**Crystals of three elements: refractive index at 193 nm, median optical transition energy, mean nearest-neighbour distance and reflectance at 589 nm**

Calculations with HSE06 in VASP 6.6.1 gave the refractive index at 193 nm, median optical transition energy, mean nearest-neighbour distance and reflectance at 589 nm listed here. The table holds 18 crystals of three elements.

| crystal | structure | refractive index at 193 nm | median optical transition energy (eV) | mean nearest-neighbour distance (Å) | reflectance at 589 nm (%) |
|---|---|---|---|---|---|
| CaHF | P4_222 | 1.950 | 10.626 | 2.36 | 6 |
| Li3NbO4 | I-43m | 2.942 | 10.528 | 1.97 | 10 |
| CdGeP2 | I-42d | 2.020 | 4.858 | 2.39 | 31 |
| Mg2PN3 | Cmc2_1 | 2.507 | 11.018 | 1.77 | 10 |
| TiSnO3 | P4mm | 2.579 | 7.596 | 1.94 | 17 |
| SrSnO3 | Imma | 2.080 | 11.045 | 2.14 | 10 |
| SiGeO4 | I-4 | 1.606 | 14.256 | 1.64 | 4 |
| CuBS2 | I-42d | 2.574 | 7.411 | 2.03 | 20 |
| Ga2TeS2 | I4_1md | 2.546 | 6.427 | 2.35 | 19 |
| Zn2GeO4 | I-42d | 1.887 | 12.191 | 1.82 | 8 |
| NbTlF8 | Amm2 | 1.874 | 11.988 | 1.99 | 5 |
| CaHF | P-43m | 1.948 | 10.686 | 2.36 | 6 |
| Mg5ZnO6 | P-6m2 | 1.844 | 12.469 | 2.01 | 6 |
| SiGe6O8 | F-43m | 2.019 | 7.780 | 1.82 | 12 |
| RbCdF3 | cubic perovskite | 1.599 | 16.741 | 2.41 | 3 |
| NaNbO3 | P4mm | 2.625 | 7.951 | 2.02 | 12 |
| NaCdF3 | cubic perovskite | 1.608 | 14.169 | 2.38 | 2 |
| LiNbO3 | P4mm | 2.965 | 9.092 | 1.91 | 11 |

Crystals with a higher median optical transition energy mostly have a lower reflectance at 589 nm. SrSnO3 and CaHF (P4_222) are one exception. The median optical transition energy of SrSnO3 is higher (11.045 eV against 10.626 eV). But its reflectance at 589 nm is higher (10 % against 6 %). The highest median optical transition energy in the table belongs to RbCdF3. The lowest belongs to CdGeP2.